For 10 films that contain aluminium, the work function, mean nearest-neighbour distance and surface energy were calculated with PBE using SIESTA, and the results are given below.

```
crystal,crystal structure,film,work function (eV),mean nearest-neighbour distance (Å),surface energy (J/m²)
AlN(110),rock salt,4.3 Å,4.3,2.0042,3.6
AlRu(110),CsCl type,6.3 Å,4.6,2.5893,2.3
AlCo(110),CsCl type,10.0 Å,4.7,2.4469,2.3
V2ZnAl(110),P4/mmm,7.3 Å,3.7,2.5636,2.0
AlNi2As(100),Pmn2_1,7.0 Å,4.4,2.3514,1.5
AlCu(110),P4/mmm,10.3 Å,4.3,2.6046,1.3
AlPd(110),CsCl type,10.8 Å,4.6,2.6051,1.3
CaAlSi(11-20),P-6m2,16.8 Å,3.9,2.7040,1.0
ZnAl2(10-10),CdI2 type,9.7 Å,3.9,2.7121,1.0
AlAg(11-20),WC type,10.4 Å,3.9,2.7466,0.9
```

- As a tendency, the mean nearest-neighbour distance decreases as the surface energy increases, so crystals with a higher surface energy mostly show a smaller mean nearest-neighbour distance.
- AlRu(110) goes against this tendency: its surface energy is higher than that of AlNi2As(100) (2.3 J/m² against 1.5 J/m²), yet its mean nearest-neighbour distance is larger (2.5893 Å against 2.3514 Å).
- Among these crystals, the mean nearest-neighbour distance is largest for AlAg(11-20) (2.7466 Å) and smallest for AlN(110) (2.0042 Å).